# Calculated density and volume per atom of crystals that contain nitrogen

The following table gives density and volume per atom for 8 crystals that contain nitrogen. The values were obtained from PBE calculations performed with VASP. The mean atomic mass column follows from the formulas and is not an outcome of the calculations.

```
crystal       structure  mean atomic mass (u)  density (g/cm³)  volume per atom (Å³)
ScGaN2               Cm                  35.7            4.531                13.074
Sc3AlB2N6            Cm                  22.3            2.921                12.674
YAl2Ga3N6          P3m1                  36.3            4.880                12.366
MgCo2CuN         P4/mmm                  43.9            6.069                12.024
Zr3Hf2TaN6         P3m1                  74.6           10.576                11.719
Mn3NiN            P-4m2                  47.5            7.075                11.149
Zr3Ti3WN7            Cm                  49.9            7.663                10.822
ZrHfTi2Mo2N6         Pm                  53.4            8.340                10.642
```

In terms of volume per atom, ScGaN2 (13.074 Å³) and ZrHfTi2Mo2N6 (10.642 Å³) mark the two ends of the range. Crystals with a larger volume per atom tend to have a lower density. The tendency does not hold for Zr3Hf2TaN6 compared with Zr3Ti3WN7. Although the volume per atom of Zr3Hf2TaN6 is larger, 11.719 Å³ as opposed to 10.822 Å³, its density of 10.576 g/cm³ is higher than the 7.663 g/cm³ of Zr3Ti3WN7. In comparison with Zr3Ti3WN7, the crystal Zr3Hf2TaN6 has more volume per atom yet a higher density. The reason is the mean atomic mass: 74.6 u for Zr3Hf2TaN6 and 49.9 u for Zr3Ti3WN7. A mean volume per atom of 11.061 Å³ is found for the 3 entries that contain zirconium, as against 12.257 Å³ for the others.